## Table of densities of states near the Fermi level for crystals that contain lanthanum

The table below lists the densities of states near the Fermi level of 7 crystals that contain lanthanum, calculated with revPBE in SIESTA 5.4.2. The structures used here come from an earlier relaxation with r2SCAN. The column for the mean atomic mass is taken from the formula rather than from the calculations.

```
crystal              mean atomic mass (u)  DOS within 0.2 eV of the Fermi level (states/eV per atom)
Sr2LaTiO6 (Fm-3m)                    45.8                                                       0.77
LaTi3Si4 (Pm)                        49.4                                                       0.57
Sr2LaHfO6 (Fm-3m)                    58.9                                                       0.73
LiLa2MgAg4 (P4/mmm)                  92.6                                                       0.77
La2MgCdAg4 (P4/mmm)                 105.8                                                       0.95
La2MgInAg4 (P4/mmm)                 106.1                                                       0.72
La2MgTlAg4 (P4/mmm)                 117.2                                                       0.72
```

The highest density of states near the Fermi level belongs to La2MgCdAg4, and the lowest to LaTi3Si4. Sorting the crystals by mean atomic mass does not bring any clear order into the density of states near the Fermi level. The 4 crystals that contain magnesium have a mean density of states near the Fermi level of 0.79 states/eV per atom, the others one of 0.69 states/eV per atom.